### Computed mean nearest-neighbour distance, surface energy, work function and band gap of films that contain zinc

Using the unnamed code with PBEsol, we calculated the mean nearest-neighbour distance, surface energy, work function and band gap of 8 films that contain zinc, and the results are collected in the table.

| crystal | crystal structure | film | mean nearest-neighbour distance (Å) | surface energy (J/m²) | work function (eV) | band gap (eV) |
|---|---|---|---|---|---|---|
| MgZnCuO3(11-20) | P3m1 | 4.8 Å | 1.868 | 1.080 | 4.9 | 0.0 |
| MgZnO2(100) | Cmmm | 15.5 Å | 1.922 | 2.955 | 6.0 | 0.0 |
| MgZn4O5(100) | C2/m | 13.0 Å | 2.006 | 2.028 | 4.9 | 0.0 |
| ZnP2(010) | Pna2_1 | 5.1 Å | 2.210 | 0.997 | 4.9 | 0.0 |
| Zn2NiCu(110) | Pmmm | 4.2 Å | 2.471 | 1.440 | 4.7 | 0.0 |
| ZnSiSb2(11-20) | R3m | 10.7 Å | 2.551 | 0.516 | 4.6 | 0.0 |
| ZnPdRuPb(110) | P4mm | 11.4 Å | 2.640 | 1.021 | 4.5 | 0.0 |
| TiZnTe4(100) | P2/m | 11.8 Å | 2.724 | 0.076 | 5.1 | 0.0 |

Mean nearest-neighbour distance and surface energy tend to move in opposite directions here: where the mean nearest-neighbour distance is larger, the surface energy is usually lower. Consider MgZn4O5(100) and MgZnCuO3(11-20). Although the mean nearest-neighbour distance of MgZn4O5(100) is larger (2.006 Å against 1.868 Å), its surface energy is higher: 2.028 J/m² against 1.080 J/m².